We calculated the surface energy, mean nearest-neighbour distance and density of states near the Fermi level of 11 films that contain tungsten with PBEsol, using VASP 6.6.1. The results are summarized in the table.

```
crystal         crystal structure    film  surface energy (J/m²)  mean nearest-neighbour distance (Å)  DOS within 0.2 eV of the Fermi level (states/eV per atom)
AgW2(001)                    Fmmm  13.9 Å                   4.05                                2.695                                                       0.82
TiWO4(100)                 Pmn2_1   8.5 Å                   1.37                                1.878                                                       0.41
WSiC2(11-20)                  R3m   4.6 Å                   2.16                                1.868                                                       0.46
WSO(100)                     Cmmm  10.4 Å                   1.06                                2.076                                                       0.67
AgW3(111)              Cu3Au type   4.6 Å                   2.56                                2.615                                                       1.38
MnW(010)                     Cmmm   8.6 Å                   3.16                                2.553                                                       1.00
Ag2W3(010)                   Fmmm   6.7 Å                   2.30                                2.692                                                       0.61
TaNbW2O8(010)                Cmm2   7.0 Å                   1.37                                1.942                                                       0.49
WMo(001)                   P2_1/m   5.1 Å                   3.63                                2.482                                                       1.08
TiW4(100)                    C2/m  12.8 Å                   3.68                                2.616                                                       0.68
Ta2WMoSi8(010)               Cmm2   8.0 Å                   2.40                                2.530                                                       0.50
```

In most cases, a crystal whose surface energy is higher also has a higher density of states near the Fermi level. The trend does not hold for AgW2(001) and AgW3(111). Although AgW2(001) has a higher surface energy (4.05 J/m² versus 2.56 J/m²), its density of states near the Fermi level is lower, at 0.82 states/eV per atom compared with 1.38 states/eV per atom. For WMo(001) and TiW4(100), the surface energy is almost the same (3.63 J/m² against 3.68 J/m²), whereas the density of states near the Fermi level differs clearly (1.08 states/eV per atom against 0.68 states/eV per atom). Taking only the 3 crystals that contain oxygen, the density of states near the Fermi level averages 0.52 states/eV per atom. The remaining crystals average 0.82 states/eV per atom. The density of states near the Fermi level is highest for AgW3(111) and lowest for TiWO4(100), with values of 1.38 states/eV per atom and 0.41 states/eV per atom.